What follows is a table of 7 crystals of two elements. The volume per atom, minimum optical phonon frequency and maximum zone-centre phonon frequency without LO shift in it were calculated at the Tersoff level with LAMMPS.

```json
[
  {"crystal": "Si2Ge", "structure": "Imm2", "volume per atom (Å³)": 20.8, "min. optical phonon at Γ (cm⁻¹)": 153, "max. phonon at Γ, no LO shift (cm⁻¹)": 514.1},
  {"crystal": "Si3Ge", "structure": "Pmn2_1", "volume per atom (Å³)": 20.6, "min. optical phonon at Γ (cm⁻¹)": 135, "max. phonon at Γ, no LO shift (cm⁻¹)": 524.4},
  {"crystal": "Si3Ge", "structure": "Pmc2_1", "volume per atom (Å³)": 20.6, "min. optical phonon at Γ (cm⁻¹)": 121, "max. phonon at Γ, no LO shift (cm⁻¹)": 523.2},
  {"crystal": "Si7Ge5", "structure": "Cm", "volume per atom (Å³)": 21.1, "min. optical phonon at Γ (cm⁻¹)": 109, "max. phonon at Γ, no LO shift (cm⁻¹)": 511.7},
  {"crystal": "Si3Ge", "structure": "P-6m2", "volume per atom (Å³)": 20.6, "min. optical phonon at Γ (cm⁻¹)": 86, "max. phonon at Γ, no LO shift (cm⁻¹)": 521.3},
  {"crystal": "Si5Ge", "structure": "P-3m1", "volume per atom (Å³)": 20.4, "min. optical phonon at Γ (cm⁻¹)": 64, "max. phonon at Γ, no LO shift (cm⁻¹)": 528.4},
  {"crystal": "GaAs", "structure": "Pa-3", "volume per atom (Å³)": 20.9, "min. optical phonon at Γ (cm⁻¹)": 49, "max. phonon at Γ, no LO shift (cm⁻¹)": 317.1}
]
```

There is a general tendency for the maximum zone-centre phonon frequency without LO shift to be lower when the volume per atom is larger, but it is a tendency, not a strict rule. For Si7Ge5 and GaAs, the volume per atom is 21.1 Å³ and 20.9 Å³, and the maximum zone-centre phonon frequency without LO shift is 511.7 cm⁻¹ and 317.1 cm⁻¹. Here the crystal with the larger volume per atom has the higher maximum zone-centre phonon frequency without LO shift, against the tendency. If you sort by maximum zone-centre phonon frequency without LO shift, Si5Ge comes out on top with 528.4 cm⁻¹ and GaAs at the bottom with 317.1 cm⁻¹.